Maximum atomic spin moments of crystals that contain barium

Calculated values of the maximum atomic spin moments for 16 crystals that contain barium are collected in the table. The calculations used PBE+U in GPAW. Before these calculations, the structures had been relaxed with another method, PBEsol. One column is not a calculated result: the mean atomic mass, which is fixed by the formula.

```json
[
  {"crystal": "BaCaCr2O6", "structure": "P4/mmm", "mean atomic mass (u)": 37.74, "max. spin moment of an atom (μB)": 2.363},
  {"crystal": "BaTiFe2O6", "structure": "R3", "mean atomic mass (u)": 39.29, "max. spin moment of an atom (μB)": 4.042},
  {"crystal": "BaSrMn2O6", "structure": "P-6m2", "mean atomic mass (u)": 43.08, "max. spin moment of an atom (μB)": 3.001},
  {"crystal": "BaFe2SnO6", "structure": "R3", "mean atomic mass (u)": 46.37, "max. spin moment of an atom (μB)": 4.062},
  {"crystal": "BaMnO3", "structure": "P6_3/mmc", "mean atomic mass (u)": 48.05, "max. spin moment of an atom (μB)": 3.007},
  {"crystal": "BaFeO3", "structure": "P6_3/mmc", "mean atomic mass (u)": 48.23, "max. spin moment of an atom (μB)": 3.512},
  {"crystal": "BaCoO3", "structure": "P6_3/mmc", "mean atomic mass (u)": 48.85, "max. spin moment of an atom (μB)": 0.843},
  {"crystal": "BaSrVSbO6", "structure": "F-43m", "mean atomic mass (u)": 49.36, "max. spin moment of an atom (μB)": 1.937},
  {"crystal": "BaY2NiO5", "structure": "Immm", "mean atomic mass (u)": 50.43, "max. spin moment of an atom (μB)": 1.767},
  {"crystal": "Ba2NbFeO6", "structure": "P4/mmm", "mean atomic mass (u)": 51.94, "max. spin moment of an atom (μB)": 4.196},
  {"crystal": "Ba2MnMoO6", "structure": "Fm-3m", "mean atomic mass (u)": 52.15, "max. spin moment of an atom (μB)": 4.363},
  {"crystal": "Ba2FeMoO6", "structure": "P4/mmm", "mean atomic mass (u)": 52.24, "max. spin moment of an atom (μB)": 4.069},
  {"crystal": "Ba2FeMoO6", "structure": "Fm-3m", "mean atomic mass (u)": 52.24, "max. spin moment of an atom (μB)": 3.976},
  {"crystal": "Ba2VSbO6", "structure": "Fm-3m", "mean atomic mass (u)": 54.34, "max. spin moment of an atom (μB)": 1.955},
  {"crystal": "Ba2TaFeO6", "structure": "P4/mmm", "mean atomic mass (u)": 60.74, "max. spin moment of an atom (μB)": 4.210},
  {"crystal": "Ba2CuWO6", "structure": "Fm-3m", "mean atomic mass (u)": 61.80, "max. spin moment of an atom (μB)": 0.620}
]
```

Comparing the maximum atomic spin moment with the mean atomic mass does not reveal any clear pattern here. Ba2MnMoO6 has the largest maximum atomic spin moment in the table, 4.363 μB, and Ba2CuWO6 the smallest, 0.620 μB. Although BaTiFe2O6 and Ba2FeMoO6 (P4/mmm) match closely in maximum atomic spin moment, at 4.042 μB and 4.069 μB, their mean atomic mass is clearly different, 39.29 u against 52.24 u.